The table below lists the calculated maximum gap near the Fermi level and maximum shift of a host atom of 17 hydrogen interstitials. All values were obtained with r2SCAN+D3(BJ) in VASP.

| crystal | crystal structure | defect | max. gap near the Fermi level (eV) | max. shift of a host atom (Å) |
|---|---|---|---|---|
| BiTeI | P3m1 | H interstitial, cell of 28 atoms | 0.763 | 0.2 |
| SnSeS | P6_3mc | H interstitial, cell of 25 atoms | 0.895 | 0.3 |
| Sn3Se5S | P31m | H interstitial, cell of 28 atoms | 0.964 | 0.2 |
| SnSe2 | CdI2 type | H interstitial, cell of 28 atoms | 0.820 | 0.3 |
| WMo3TeS7 | P3m1 | H interstitial, cell of 37 atoms | 0.428 | 0.1 |
| WMoSe4 | P-3m1 | H interstitial, cell of 37 atoms | 0.729 | 0.0 |
| ZrHfSe2S2 | Pm | H interstitial, cell of 25 atoms | 0.880 | 0.1 |
| WS2 | P6_3/mmc | H interstitial, cell of 25 atoms | 0.648 | 0.1 |
| HgO | P3_121 | H interstitial, cell of 25 atoms | 0.896 | 0.2 |
| Mo4Se7S | Pm | H interstitial, cell of 25 atoms | 0.725 | 0.1 |
| W2SeS3 | P3m1 | H interstitial, cell of 25 atoms | 0.710 | 0.1 |
| SnS2 | CdI2 type | H interstitial, cell of 28 atoms | 1.583 | 0.2 |
| HfSe2 | CdI2 type | H interstitial, cell of 28 atoms | 0.756 | 0.2 |
| ScSb3Te2Se4 | R3m | H interstitial, cell of 31 atoms | 0.665 | 0.2 |
| Sb8Se5S7 | Pm | H interstitial, cell of 41 atoms | 1.150 | 0.2 |
| SbOF | Pnma | H interstitial, cell of 25 atoms | 2.135 | 1.3 |
| W2Mo2Se3S5 | P3m1 | H interstitial, cell of 37 atoms | 0.407 | 0.1 |

- Read row by row, the table suggests that the maximum shift of a host atom mostly follows the maximum gap near the Fermi level upward.
- One departure from the rule concerns the H interstitial in ZrHfSe2S2 and the H interstitial in ScSb3Te2Se4. Although the H interstitial in ZrHfSe2S2 has the larger maximum gap near the Fermi level (0.880 eV, compared with 0.665 eV), its maximum shift of a host atom of 0.1 Å is smaller than the 0.2 Å of the H interstitial in ScSb3Te2Se4.
- Of all the entries, the H interstitial in SbOF shows the largest maximum gap near the Fermi level and the H interstitial in W2Mo2Se3S5 the smallest: 2.135 eV against 0.407 eV.